# Shear modulus, volume per atom, longitudinal speed of sound and Debye temperature of crystals that contain silver

Calculated values of the shear modulus, volume per atom, longitudinal speed of sound and Debye temperature are reported for 13 crystals that contain silver. UPET was used throughout, with PET-MAD-S 1.6 as the method.

```
crystal                 shear modulus (GPa)  volume per atom (Å³)  longitudinal speed of sound (km/s)  elastic Debye temperature (K)
CuAgIrRu (P3m1)                       86.88                14.242                                 4.7                          347.3
SrAgN (P4_2/mmc)                      38.18                19.738                                 4.6                          312.9
Mg2GaAgSe2S2 (Pmn2_1)                 18.45                23.862                                 4.5                          252.9
AlAg (P-6m2)                          20.53                16.672                                 4.2                          230.5
Cu3Ag2PdSn2 (Pm)                      28.35                15.939                                 3.8                          227.4
NaAgSe (P4/nmm)                       16.81                21.929                                 3.4                          211.8
Ca2AgPb (Amm2)                        20.25                28.925                                 3.3                          203.4
Ag3Au (P4/mmm)                        28.18                17.548                                 3.3                          195.2
CuAg3Hg2Sn2Te8 (C2)                   12.20                33.109                                 3.0                          144.1
Cs2TiAg2Te4 (P4_2/mcm)                10.36                35.840                                 2.5                          140.0
Ag3Au3Sn2 (Pmn2_1)                    15.26                19.177                                 2.9                          139.6
InAg2Sn (P-6m2)                        8.95                21.331                                 2.9                          123.5
In5AgAu4 (Pm)                         11.60                22.068                                 2.6                          123.1
```

The Debye temperature ranges from 123.1 K for In5AgAu4 to 347.3 K for CuAgIrRu. On the whole, crystals with a higher Debye temperature are found to have a higher longitudinal speed of sound. A deviation is observed for Cs2TiAg2Te4 compared with InAg2Sn. Its Debye temperature is higher (140.0 K against 123.5 K), but its longitudinal speed of sound (2.5 km/s) is lower than that of InAg2Sn (2.9 km/s). For the 3 crystals that contain gold, the Debye temperature averages 152.6 K, against 219.4 K for all other entries.